We calculated the formation energy and volume per atom of 14 crystals of space group P-1 with PBE+U, using VASP. The values are collected below.

```
crystal	formation energy (eV/atom)	volume per atom (Å³)
Zr2CoAgF11	-3.383	15.28
EuZrGeO5	-3.167	14.59
ScNbVO6	-3.094	11.13
Sm3CrNiO8	-2.798	13.07
KCoSi3O8	-2.781	15.03
KMnCuF6	-2.563	16.11
K4CoPd3F12	-2.251	15.43
V3Cd2NiO8	-2.038	12.23
Cs2Li2CrO4	-2.029	17.50
SrV4Au3O12	-1.917	11.38
K3Mn2FeO6	-1.879	16.59
V3Co2AgO8	-1.842	11.57
Li4CoRh3O8	-1.643	9.59
MnIn2Pd3O8	-1.365	12.22
```

The formation energy varies without a clear pattern when the crystals are ordered by volume per atom.